For 12 gallium vacancies I computed the outward shift of the neighbours and maximum shift of a host atom with SevenNet-l3i5+D3(BJ). The calculations were carried out in SevenNet, and the table summarizes the results.

| crystal | crystal structure | defect | mean outward shift of neighbours (Å) | max. shift of a host atom (Å) |
|---|---|---|---|---|
| Ga2TeSe | P3m1 | Ga vacancy (site 3 of 4), cell of 31 atoms | −0.6 | 1.770 |
| GaInSe2 | R3m | Ga vacancy, cell of 27 atoms | −0.6 | 1.309 |
| Ga6Sb2As3P | Pmm2 | Ga vacancy (site 5 of 6), cell of 23 atoms | −0.4 | 0.873 |
| Ga3In2Sb5 | R3m | Ga vacancy (site 2 of 3), cell of 29 atoms | −0.4 | 0.842 |
| GaInSbP | P3m1 | Ga vacancy (site 3 of 3), cell of 35 atoms | −0.1 | 0.565 |
| GaBP2 | R3m | Ga vacancy, cell of 27 atoms | −0.3 | 0.462 |
| AlGa3As2P2 | P3m1 | Ga vacancy (site 3 of 3), cell of 31 atoms | −0.3 | 0.375 |
| AlGaInN3 | P3m1 | Ga vacancy (site 1 of 2), cell of 35 atoms | 0.3 | 0.365 |
| Al2Ga2SbAs3 | R3m | Ga vacancy (next to 4 As), cell of 31 atoms | −0.3 | 0.297 |
| GaP | zinc blende | Ga vacancy, cell of 31 atoms | −0.2 | 0.248 |
| GaAlP2 | P-4m2 | Ga vacancy, cell of 31 atoms | −0.2 | 0.247 |
| GaAlN2 | P3m1 | Ga vacancy (site 2 of 2), cell of 31 atoms | 0.2 | 0.178 |

Of the crystals in the table, the Ga vacancy in Ga2TeSe has the largest maximum shift of a host atom, 1.770 Å, and the Ga vacancy in GaAlN2 has the smallest, 0.178 Å. As a rule, though not without exception, a crystal with a larger maximum shift of a host atom has a smaller outward shift of the neighbours here. I find a departure from this tendency in the Ga vacancy in GaInSbP and the Ga vacancy in Al2Ga2SbAs3. The maximum shift of a host atom is 0.565 Å for the Ga vacancy in GaInSbP and 0.297 Å for the Ga vacancy in Al2Ga2SbAs3, so it is larger for the Ga vacancy in GaInSbP, yet the outward shift of the neighbours of the Ga vacancy in GaInSbP, −0.1 Å, is larger than the −0.3 Å of the Ga vacancy in Al2Ga2SbAs3. Splitting the table, the 5 crystals that contain aluminium average 0.292 Å in maximum shift of a host atom, while the others average 0.867 Å.